## Crystals that contain gallium: transverse speed of sound and longitudinal speed of sound

Listed here are transverse speed of sound and longitudinal speed of sound for 10 crystals that contain gallium. They were obtained from calculations with the unnamed code at the PBEsol level.

```
crystal             transverse speed of sound (km/s)  longitudinal speed of sound (km/s)
NaGaSnS4 (I-4)                                  1.77                               3.304
GaTlCu2S4 (I-42m)                               2.27                               4.545
SrGa2Ge2O8 (P-3)                                2.65                               5.478
Ga2InSb3 (Imm2)                                 2.17                               3.849
GaInN2 (P3m1)                                   3.29                               6.153
GaNi5P (P4/mmm)                                 3.45                               6.415
Al2Ga2Sb2PN (P2)                                2.18                               4.658
Sc3GaN4 (Pmmm)                                  5.31                               8.947
Ga2Ag2TeSe3 (Fmm2)                              1.73                               3.684
AlGa3Te2S4 (Cm)                                 2.20                               3.627
```

- Crystals with a higher longitudinal speed of sound tend to have a higher transverse speed of sound as well, though not in every case.
- Ga2InSb3 and AlGa3Te2S4 do not follow this tendency. Ga2InSb3 has the higher longitudinal speed of sound (3.849 km/s against 3.627 km/s), but its transverse speed of sound (2.17 km/s) is lower than that of AlGa3Te2S4 (2.20 km/s).
- Of the crystals listed, Sc3GaN4 has the highest longitudinal speed of sound, at 8.947 km/s, and NaGaSnS4 the lowest, at 3.304 km/s.